We calculated the net spin moments per atom for 10 crystals of three elements with HSE06 in VASP 6.6.1. The results are given in the table. All crystal structures had been relaxed beforehand with PBEsol. We obtained the mean atomic mass from the formula of each crystal, not from the calculations.

\begin{tabular}{lrr}
\hline
crystal & mean atomic mass (u) & net moment per atom (μB) \\
\hline
AlFeO3 (R3c) & 26.2 & 1.0 \\
K2CrF6 (Fm-3m) & 27.1 & 0.2 \\
MgFe2O4 (spinel) & 28.6 & 1.4 \\
MnNF (Cmmm) & 29.3 & 1.0 \\
Gd2CuO4 (I4/mmm) & 63.1 & 2.0 \\
ZnCoO2 (P3m1) & 39.1 & 0.8 \\
CoNiO2 (P4/mmm) & 37.4 & 1.2 \\
SrRuO3 (cubic perovskite) & 47.3 & 0.4 \\
HfVSe4 (Cmmm) & 90.9 & 0.2 \\
GdMg2Pt9 (R-3m) & 163.5 & 0.6 \\
\hline
\end{tabular}

Taking only the 6 crystals that contain oxygen, we obtained a mean net spin moment per atom of 1.1 μB, compared with 0.5 μB for all others. In this table, the mean atomic mass and the net spin moment per atom showed no clear relation to each other.